**Elastic constant C12, elastic constant C13 and density of crystals that contain gallium**

Below are elastic constant C12, elastic constant C13 and density of 19 crystals that contain gallium. None of the values is measured. They were computed in UPET 0.3.1 with PET-OMat-S+D3(BJ).

| crystal | C12 (GPa) | C13 (GPa) | density (g/cm³) |
|---|---|---|---|
| AlGa2BN4 (P-42m) | 149.6 | 157.9 | 5.02 |
| ScGaInN3 (P3m1) | 144.7 | 98.5 | 6.73 |
| NbGaO4 (I-4m2) | 134.6 | 135.9 | 4.99 |
| Y2GaN3 (R3) | 126.8 | 97.6 | 5.21 |
| Al3Ga4InN8 (R-3m) | 123.7 | 91.2 | 6.41 |
| GaIn2N3 (I-4m2) | 54.6 | 115.4 | 6.63 |
| GaInBP3 (P3m1) | 54.4 | 56.2 | 4.25 |
| Ga2InP3 (P3m1) | 46.4 | 39.6 | 4.38 |
| GaAlAs2 (R3m) | 43.5 | 35.2 | 4.48 |
| Al2GaSb2As (P3m1) | 37.4 | 29.2 | 4.56 |
| Ga4In2Sb3As3 (P3m1) | 35.3 | 28.1 | 5.48 |
| ZnAlGaSe4 (I-4) | 30.4 | 33.5 | 4.79 |
| Ga2InSb3 (P3m1) | 30.2 | 25.3 | 5.56 |
| Ga3InSe2S2 (P3m1) | 25.8 | 10.3 | 4.69 |
| Ga8TeSe7 (P3m1) | 24.5 | 10.5 | 5.10 |
| GaIn2Sb3 (I-4m2) | 21.9 | 35.7 | 5.59 |
| GaTlSeS (P-6m2) | 21.7 | 13.5 | 6.17 |
| Al3Ga5Te8 (P3m1) | 16.6 | 4.5 | 5.01 |
| GaF3 (R-3c) | -14.2 | 38.8 | 4.41 |

No crystal here exceeds AlGa2BN4 in elastic constant C12, at 149.6 GPa. None falls below GaF3, at -14.2 GPa. Sorting by elastic constant C12 roughly sorts by elastic constant C13 too. The crystals with a higher elastic constant C12 mostly show a higher elastic constant C13. Compare Ga2InSb3 with GaF3. The elastic constant C12 of Ga2InSb3 is higher, at 30.2 GPa against -14.2 GPa. The elastic constant C13 of Ga2InSb3 is lower, at 25.3 GPa against 38.8 GPa. This breaks the trend. A mean elastic constant C12 of 119.9 GPa holds for the 5 crystals that contain nitrogen. The remaining ones average 36.3 GPa.